Calculated minimum optical phonon frequency, bulk modulus and maximum zone-centre phonon frequency without LO shift of crystals that contain arsenic

The following table gives the calculated minimum optical phonon frequency, bulk modulus and maximum zone-centre phonon frequency without LO shift of 11 crystals that contain arsenic. The calculations were carried out with MACE-MPA-0 in MACE 0.3.16.

```
crystal                min. optical phonon at Γ (cm⁻¹)  bulk modulus (GPa)  max. phonon at Γ, no LO shift (cm⁻¹)
Al3SbAs2 (I-4m2)                                    77                  67                                   326
Ga2AsN (P3m1)                                       81                  78                                   391
CaNbAsO6 (P312)                                     76                 103                                   703
Al4SbAs3 (Cm)                                       71                  71                                   328
CoAuAs2S2 (P2_1)                                    83                 111                                   327
AlNi2As (Pmc2_1)                                   105                 120                                   309
Al6Sb5As (Cm)                                       55                  55                                   304
Ga6AsP5 (C2)                                        91                  80                                   358
PdGeAs (half-Heusler)                              122                  83                                   128
Mo2AsP (Pmn2_1)                                    121                 210                                   345
Ba2PbAs2 (Cmc2_1)                                   37                  31                                   144
```

Crystals with a higher bulk modulus tend to have a higher minimum optical phonon frequency as well. An exception is provided by CaNbAsO6 and Ga2AsN. The bulk modulus is higher for CaNbAsO6, at 103 GPa compared with 78 GPa, yet the minimum optical phonon frequency of CaNbAsO6 is lower, at 76 cm⁻¹ compared with 81 cm⁻¹. A similar exception is presented by CoAuAs2S2 relative to PdGeAs. The bulk modulus of CoAuAs2S2 is higher (111 GPa against 83 GPa), while its minimum optical phonon frequency is lower, with 83 cm⁻¹ compared with 122 cm⁻¹. Of all entries, the bulk modulus of Mo2AsP is the highest, with 210 GPa. The bulk modulus of Ba2PbAs2 is the lowest, with 31 GPa.